## Mean nearest-neighbour distance and density for a set of crystals that contain ruthenium

Listed are 7 crystals that contain ruthenium and their mean nearest-neighbour distance and density. The calculations used PET-MAD-S 1.6 and were carried out in UPET. The mean atomic mass comes from the formula alone, not from the calculations.

| crystal | structure | mean nearest-neighbour distance (Å) | density (g/cm³) | mean atomic mass (u) |
|---|---|---|---|---|
| ScTaRu2 | Heusler | 2.75 | 11.09 | 107.01 |
| TiRuGe | P4/nmm | 2.58 | 7.60 | 73.86 |
| TaNbCo5Ru | Pmm2 | 2.56 | 11.37 | 83.70 |
| RuGe2 | Cmce | 2.50 | 8.54 | 82.11 |
| Al5Cu3Ru2 | C2/m | 2.50 | 6.75 | 52.77 |
| Ru2SiGe | P2_1 | 2.40 | 9.14 | 75.71 |
| TaRuN2 | P3m1 | 1.97 | 10.32 | 77.51 |

The density mostly follows the mean atomic mass. A higher mean atomic mass usually comes with a higher density. ScTaRu2 and TaNbCo5Ru go against this. Although ScTaRu2 has the higher mean atomic mass of the two (107.01 u and 83.70 u), its density of 11.09 g/cm³ is lower than the 11.37 g/cm³ of TaNbCo5Ru. Density equals mean atomic mass over volume per atom. In u and Å³, the conversion to g/cm³ is a factor of 1.6605. At one end of the density column stands TaNbCo5Ru with 11.37 g/cm³. At the other end stands Al5Cu3Ru2 with 6.75 g/cm³. TaNbCo5Ru and RuGe2 have nearly the same mean atomic mass, 83.70 u and 82.11 u, but clearly different densities: 11.37 g/cm³ and 8.54 g/cm³. The mean density is 10.93 g/cm³ for the 3 crystals that contain tantalum and 8.01 g/cm³ for all others.